**Crystals of three elements: mean nearest-neighbour distance and minimum direct gap**

For 14 crystals of three elements, the mean nearest-neighbour distance and minimum direct gap were calculated with r2SCAN+rVV10 using the unnamed code, and the results are given below. The mean atomic mass required no calculation. It was determined from the formula of each crystal.

```
crystal            mean nearest-neighbour distance (Å)  minimum direct gap (eV)  mean atomic mass (u)
SnSO4 (Pnma)                                      1.61                      4.6                    36
SnSiO4 (Cmmm)                                     1.83                      3.1                    35
MgGeO3 (R-3)                                      1.89                      5.0                    29
MgZnO2 (Pmn2_1)                                   1.96                      2.2                    30
YTaO4 (P2/c)                                      1.97                      5.0                    56
K2PtC2 (P-3m1)                                    2.09                      1.1                    59
MgHfN2 (I4_1/amd)                                 2.19                      1.2                    58
Cs2Sn2O3 (R-3m)                                   2.37                      1.1                    79
ZrPtS4 (C2/m)                                     2.45                      1.0                    69
HfSn3S8 (P-3m1)                                   2.56                      1.0                    66
PtSnSe4 (P-3m1)                                   2.61                      1.2                   105
Zn5CdTe6 (P3m1)                                   2.65                      1.5                   100
Ba3SrO4 (Pm-3m)                                   2.72                      2.4                    70
Sb2TeSe (P3m1)                                    2.94                      0.2                   113
```

Crystals with a larger mean nearest-neighbour distance mostly had a higher mean atomic mass as well. MgGeO3 was an exception when compared with SnSO4. Its mean nearest-neighbour distance was larger, 1.89 Å against 1.61 Å, and yet its mean atomic mass was lower, 29 u against 36 u. Of all entries, the mean nearest-neighbour distance of Sb2TeSe was largest (2.94 Å), and that of SnSO4 was smallest (1.61 Å).